### Computed formation energy, net spin moment per atom and volume per atom: crystals that contain iron

For this exercise we took 14 crystals that contain iron and calculated their formation energy, net spin moment per atom and volume per atom with PBE, using VASP. The results are in the table. Unlike the other columns, the mean atomic mass needed no calculation. We worked it out from the formula.

```
crystal              formation energy (eV/atom)  mean atomic mass (u)  net moment per atom (μB)  volume per atom (Å³)
La4Fe3Sb8 (P-4m2)                         -0.63                 113.2                     0.211                 26.66
Hf8TiFe11 (I4/m)                          -0.26                 104.5                     0.258                 14.77
Lu2FeGe3 (P6_3/mmc)                       -0.53                 103.9                     0.236                 18.82
Y3Fe4Os4C6 (Fmmm)                          0.03                  77.8                     0.000                 12.16
LaFe4As12 (Im-3)                          -0.41                  74.2                     0.030                 17.19
HfGa6Fe6 (Immm)                           -0.28                  71.7                     0.827                 13.77
YGa2Fe3 (P6/mmm)                          -0.25                  66.0                     0.874                 15.51
YFe10Mo2 (Immm)                           -0.01                  64.6                     1.399                 13.25
NbFeC (Pmma)                              -0.09                  53.6                     0.000                 10.83
Ca5CdFe2 (I4/mcm)                          0.10                  53.1                     0.546                 29.24
YMg3ZnFe (Cmmm)                           -0.01                  47.2                     0.258                 20.50
Fe5SiC (Cmcm)                             -0.16                  45.6                     1.314                 10.38
ZnFe3Si6 (R-3m)                           -0.21                  40.1                     0.022                 13.95
V2FeB2 (Pmc2_1)                           -0.66                  35.9                     0.000                  9.42
```

We also compared the formation energy with the net spin moment per atom, but in this table the two showed no clear relation.